We calculate the band gap and electron affinity of 10 films with (100) faces with PBE, using SIESTA, and collect the results in the table below.

| crystal | crystal structure | film | band gap (eV) | electron affinity (eV) |
|---|---|---|---|---|
| LiMnAsO4(100) | I-4 | 10.0 Å | 1.7 | 4.212 |
| Al2GaAs3(100) | I-4m2 | 6.0 Å | 0.4 | 4.748 |
| ZrO2(100) | P4_2/mnm | 4.9 Å | 4.2 | 3.123 |
| Cd4HgS5(100) | I-4m2 | 4.2 Å | 2.1 | 3.704 |
| MgZn2O3(100) | C2 | 4.8 Å | 2.0 | 3.444 |
| HfTiO4(100) | Pmn2_1 | 5.8 Å | 4.0 | 3.436 |
| In3Sb2As(100) | I-4m2 | 6.9 Å | 0.4 | 4.124 |
| AlB2N3(100) | I-4m2 | 8.2 Å | 1.6 | 3.829 |
| Sr2HfSnO6(100) | I4/m | 11.5 Å | 2.6 | 3.128 |
| AlGa2SbAs2(100) | Imm2 | 8.4 Å | 0.8 | 3.896 |

The largest electron affinity belongs to Al2GaAs3(100), with 4.748 eV. At the other end, the electron affinity of ZrO2(100) is smallest, with 3.123 eV. The data show a broad trend in which the electron affinity is smaller where the band gap is larger.

LiMnAsO4(100) departs from this trend: its band gap is larger than that of AlGa2SbAs2(100) (1.7 eV against 0.8 eV), yet its electron affinity is larger (4.212 eV against 3.896 eV). Averaged over the 4 crystals that contain arsenic, the electron affinity is 4.245 eV, compared with 3.444 eV for the rest.